### Mean nearest-neighbour distance, density of states near the Fermi level, work function and maximum atomic spin moment of films with (001) faces

Here we compare 8 films with (001) faces by their mean nearest-neighbour distance, density of states near the Fermi level, work function and maximum atomic spin moment. Every value comes from a PBEsol calculation in VASP.

| crystal | crystal structure | film | mean nearest-neighbour distance (Å) | DOS within 0.2 eV of the Fermi level (states/eV per atom) | work function (eV) | max. spin moment of an atom (μB) |
|---|---|---|---|---|---|---|
| TiAu2(001) | – | 13 Å, Au at the surface | 2.775 | 1.07 | 5.262 | 0.30 |
| MnAl2FeSn2(001) | P-4m2 | 6.0 Å | 2.579 | 0.83 | 4.667 | 2.33 |
| CoRh(001) | P2/m | 6.3 Å | 2.495 | 1.51 | 5.133 | 1.88 |
| Mn3Cd2S5(001) | – | 12 Å, Cd at the surface | 2.458 | 0.44 | 3.132 | 3.89 |
| Fe(001) | fcc | 3.6 Å | 2.406 | 0.89 | 4.844 | 2.59 |
| Fe2Ni(001) | Cmcm | 3.4 Å | 2.357 | 1.14 | 4.513 | 2.85 |
| MnSi(001) | P2_13 | 6.7 Å | 2.325 | 0.60 | 4.372 | 2.70 |
| FeB(001) | Cmcm | 5.9 Å | 1.918 | 0.80 | 5.073 | 1.69 |

Sort the crystals by maximum atomic spin moment, and their work functions mostly run the other way. With a maximum atomic spin moment of 1.88 μB, CoRh(001) outranks FeB(001) at 1.69 μB. Its work function, however, comes out larger: 5.133 eV for CoRh(001) against 5.073 eV for FeB(001). Split the table in two: 3 crystals contain manganese and average a maximum atomic spin moment of 2.97 μB, and the remaining ones average 1.86 μB.